The minimum direct gaps of crystals of four elements

Using VASP 6.6.1 at the TPSS level, we obtain the minimum direct gaps for 9 crystals of four elements. The table below summarizes them. The geometries rest on HSE06, with which we relax each crystal before the calculations reported here. The column of mean atomic masses follows from the formulas and owes nothing to the calculations.

```
crystal             mean atomic mass (u)  minimum direct gap (eV)
AlBPN (P3m1)                          21                     1.41
ZrHf2TiO8 (C2/m)                      52                     2.69
Ba2HfTiO6 (P4/mmm)                    60                     2.09
ZnCdSi2As4 (I-4)                      67                     1.01
BaSrPb2O6 (Imm2)                      74                     0.49
CdCu2SiTe4 (I-42m)                    97                     0.54
ZnHg2PbS4 (R3m)                      100                     0.60
ZnHg2PbSe4 (R3m)                     124                     0.26
ZnHg2PbTe4 (R3m)                     148                     0.33
```

Among these crystals, ZrHf2TiO8 has the largest minimum direct gap, 2.69 eV, and ZnHg2PbSe4 the smallest, 0.26 eV. The table shows a general tendency for the minimum direct gap to drop as the mean atomic mass grows. ZnHg2PbS4 and BaSrPb2O6 depart from the trend. With a mean atomic mass of 100 u, ZnHg2PbS4 exceeds BaSrPb2O6 (74 u), yet the minimum direct gap of ZnHg2PbS4, 0.60 eV, is larger than that of BaSrPb2O6, 0.49 eV. We find no steady trend in the minimum direct gap when a single element moves down its group: ZnHg2PbS4 0.60 eV, ZnHg2PbSe4 0.26 eV, ZnHg2PbTe4 0.33 eV. If we separate the 4 crystals that contain lead from the rest, their mean minimum direct gap is 0.42 eV, against 1.55 eV for the remainder. Calculations of this kind do not show whether all of these crystals can be made. Some of them exist only on paper.